Crystals of four elements, calculated effective hole mass and effective electron mass

The table below gives the effective hole mass and effective electron mass of 15 crystals of four elements, which I calculated with PBE in GPAW 26.7.0. Before these calculations, I relaxed all structures with PBEsol. The mean atomic mass needs no calculation. I derived it from the formula of each crystal. The calculations do not establish that each of these crystals can be made, and some of them are purely hypothetical.

| crystal | mean atomic mass (u) | hole mass (mₑ) | electron mass (mₑ) |
|---|---|---|---|
| Ga2In2SeS3 (Pm) | 68.0 | 0.55 | 0.25 |
| AlGaIn2P4 (Pm) | 56.3 | 0.22 | 0.13 |
| ZnCd3HgS5 (Cm) | 76.3 | 0.29 | 0.11 |
| Ag5IBrCl3 (Imm2) | 85.3 | 0.65 | 0.22 |
| AlGa2InO6 (Cm) | 37.7 | 3.22 | 0.26 |
| LiCrPBr (P3m1) | 42.5 | 1.19 | 1.09 |
| Ga4InAs4P (I-4) | 72.4 | 0.09 | 0.04 |
| AlGaIn2O6 (P-6m2) | 42.2 | 1.82 | 0.24 |
| YAlGa2N4 (Pm) | 38.9 | 1.75 | 0.19 |
| Al2Ga2Bi2Se9 (Pbam) | 88.1 | 1.64 | 0.15 |
| LaLuAl2O6 (I-42m) | 46.4 | 1.06 | 0.73 |
| ZrHfSi2O8 (I-4m2) | 37.8 | 2.42 | 2.03 |
| HfSi2SnO8 (Immm) | 40.1 | 1.60 | 0.34 |
| MgZn2CdO4 (Pm) | 41.4 | 0.59 | 0.18 |
| MnZnCd2Te4 (Cm) | 106.9 | 0.17 | 1.19 |

Crystals with a higher mean atomic mass mostly have a smaller effective hole mass. Al2Ga2Bi2Se9 goes against this. Its mean atomic mass is higher than that of AlGaIn2P4 (88.1 u against 56.3 u), yet its effective hole mass is larger (1.64 mₑ against 0.22 mₑ). Of all entries, AlGa2InO6 shows the largest effective hole mass (3.22 mₑ) and Ga4InAs4P the smallest (0.09 mₑ). Taking only the 6 crystals that contain oxygen, the mean effective hole mass is 1.79 mₑ, compared with 0.73 mₑ for all other entries.